# The mean nearest-neighbour distance and formation energy of crystals that contain nitrogen from calculation

The table lists the mean nearest-neighbour distance and formation energy of 10 crystals that contain nitrogen, calculated with PBE in CP2K.

```
crystal              mean nearest-neighbour distance (Å)  formation energy (eV/atom)
AlGa2InAs2N2 (Pmm2)                                 2.18                       -0.15
ZrNbSi2N4 (Cmmm)                                    2.21                       -0.40
Zr3Sn3N8 (R-3m)                                     2.16                       -0.55
Nb6C5N (P-31m)                                      2.24                       -0.62
ScAl2InN4 (R3m)                                     2.15                       -0.89
Ca12AsP3N4 (Pm)                                     2.52                       -1.06
Sc2AlInN4 (R-3m)                                    2.21                       -1.14
ZrNb2N3 (P2/m)                                      2.23                       -1.27
LaSc2N3 (P-3m1)                                     2.36                       -1.60
ZrTi3N4 (C2/m)                                      2.12                       -1.78
```

The mean nearest-neighbour distance and the formation energy did not follow each other in any evident way. The calculations placed AlGa2InAs2N2 at the top of the range in formation energy, with -0.15 eV/atom, and ZrTi3N4 at the bottom, with -1.78 eV/atom.